In this example, 12 crystals of three elements are compared. Their density and mean nearest-neighbour distance were calculated with LDA, using VASP. The mean atomic mass is not calculated in the same way as the other columns. It is obtained from the formula alone.

```
crystal	density (g/cm³)	mean atomic mass (u)	mean nearest-neighbour distance (Å)
ZrInIr4 (F-43m)	16.434	162	2.735
ZnPbTe2 (P6_3mc)	6.719	132	2.715
Ge4Se3S (P4/mmm)	5.643	70	2.707
ZrTiSe4 (I-4m2)	5.533	76	2.542
GaAl3As4 (P-43m)	4.173	56	2.440
ZnSnP2 (I-42d)	4.688	62	2.381
Co2SiGe (P2_1)	8.210	55	2.306
TiMo2N (P4/nmm)	8.548	63	2.173
ScAlN2 (Imma)	4.307	25	2.094
Mg2ZnO3 (P2_1/m)	4.901	27	2.080
GaIn3N4 (P-43m)	6.965	59	2.024
InMoO4 (Cmmm)	6.477	46	1.963
```

When the crystals are compared in pairs, the one with the larger mean nearest-neighbour distance usually also has the higher mean atomic mass. Not all crystals follow the trend, as GaAl3As4 and TiMo2N show. The mean nearest-neighbour distance is larger for GaAl3As4 (2.440 Å versus 2.173 Å), but the mean atomic mass of GaAl3As4, 56 u, is lower than that of TiMo2N, 63 u.